**Calculated values of volume per atom and density for crystals of four elements**

The volume per atom and density of 10 crystals of four elements were computed at the LDA level with SIESTA. The table below gives the results. The mean atomic mass in the table was not a calculated result but followed from the formula. LDA usually gives volumes slightly smaller than measured, and so densities slightly too high. The calculations gave no information on whether each crystal can actually be made. Some of them exist only on paper.

| crystal | structure | volume per atom (Å³) | density (g/cm³) | mean atomic mass (u) |
|---|---|---|---|---|
| Zn2GeSnP4 | I-4 | 20.7 | 4.470 | 55.75 |
| YScAl2O6 | R3 | 10.3 | 4.594 | 28.38 |
| Ti2AlAgO6 | P4/mmm | 10.6 | 5.094 | 32.66 |
| V2WMoS8 | Pmm2 | 16.4 | 5.398 | 53.18 |
| Sc2GeTe2Se2 | I-4m2 | 25.0 | 5.471 | 82.24 |
| ZrWSeS3 | P3m1 | 19.4 | 6.407 | 75.04 |
| HfTi2NiSi4 | Pm | 14.4 | 6.415 | 55.66 |
| CoNi3Si3Ge | Pm | 11.8 | 6.902 | 48.99 |
| NiRuSiGe | Pm | 13.0 | 8.312 | 65.12 |
| ScHfW2Mo2 | Imm2 | 17.4 | 12.473 | 130.50 |

- Sc2GeTe2Se2 had the largest volume per atom, at 25.0 Å³, and YScAl2O6 the smallest, at 10.3 Å³.
- Where the mean atomic mass was higher, the volume per atom was usually larger too.
- NiRuSiGe (mean atomic mass 65.12 u, volume per atom 13.0 Å³) and V2WMoS8 (mean atomic mass 53.18 u, volume per atom 16.4 Å³) did not fit: the crystal with the higher mean atomic mass had the smaller volume per atom.
- The mean atomic mass hardly differed between Zn2GeSnP4 (55.75 u) and HfTi2NiSi4 (55.66 u), while the volume per atom did: 20.7 Å³ against 14.4 Å³.